Effective electron mass and minimum direct gap of crystals that contain aluminium

For 12 crystals that contain aluminium, effective electron mass and minimum direct gap were calculated with optB86b-vdW, using VASP 6.6.1. The table gives the results. Before these calculations, all structures had been relaxed with PBEsol. Unlike the other columns, the mean atomic mass needs no calculation. The formula fixes it.

| crystal | structure | electron mass (mₑ) | minimum direct gap (eV) | mean atomic mass (u) |
|---|---|---|---|---|
| YScAlN3 | I4mm | 0.205 | 0.51 | 34 |
| Al2GaInN4 | P3m1 | 0.235 | 0.95 | 37 |
| AlGa2In3P6 | P31m | 0.131 | 1.00 | 58 |
| Al2BP3 | I-4m2 | 0.341 | 1.02 | 26 |
| AlInS3 | R-3c | 0.132 | 1.32 | 48 |
| LaScAlBiO6 | Pm | 1.011 | 2.08 | 52 |
| AlGaCu2O4 | P-3m1 | 0.552 | 2.24 | 36 |
| AlInO3 | R-3c | 0.291 | 2.26 | 38 |
| La2ScAlO6 | P4/mmm | 0.636 | 2.97 | 45 |
| LaScAl2O6 | I-42m | 1.372 | 3.12 | 33 |
| BaHfAl2O6 | I-42m | 1.691 | 3.43 | 47 |
| LaLuAl2O6 | I-42m | 0.727 | 3.91 | 46 |

3.91 eV for LaLuAl2O6 is the largest minimum direct gap listed. The smallest is 0.51 eV, for YScAlN3. The table shows a tendency: a larger effective electron mass goes mostly with a larger minimum direct gap.

YScAlN3 and AlGa2In3P6 go against this. YScAlN3 has the larger effective electron mass (0.205 mₑ against 0.131 mₑ), yet its minimum direct gap is smaller: 0.51 eV against 1.00 eV. Of the crystals listed, 7 contain oxygen. For them the minimum direct gap averages 2.86 eV. The remaining crystals average 0.96 eV.